This page collects 7 crystals of space group Pmn2_1 that contain carbon together with their lattice parameter c, formation energy and mean nearest-neighbour distance, which we calculated with r2SCAN using the unnamed plane-wave code. Unlike the other columns, the mean atomic mass comes straight from the formula rather than from the calculations.

```
crystal	c (Å)	formation energy (eV/atom)	mean atomic mass (u)	mean nearest-neighbour distance (Å)
Ge7C	6.60	0.34	65.1	2.2360
SiCN2	6.13	-0.07	17.0	1.5368
GePb2C	5.82	0.89	124.8	2.4081
Si2SnC	5.24	0.31	46.7	2.0744
NbWC	4.79	-0.38	96.3	2.1318
WMoC	4.69	-0.11	97.3	2.1050
VWC	4.59	-0.39	82.3	2.0374
```

The largest lattice parameter c in the table belongs to Ge7C (6.60 Å), and the smallest to VWC (4.59 Å). On the whole, the formation energy follows the lattice parameter c: where the lattice parameter c is larger, the formation energy tends to be higher too. One exception to this is Ge7C, which has a larger lattice parameter c than GePb2C (6.60 Å against 5.82 Å), yet its formation energy of 0.34 eV/atom is lower than the 0.89 eV/atom of GePb2C. The 3 crystals that contain tungsten have a mean lattice parameter c of 4.69 Å, while the others average 5.95 Å.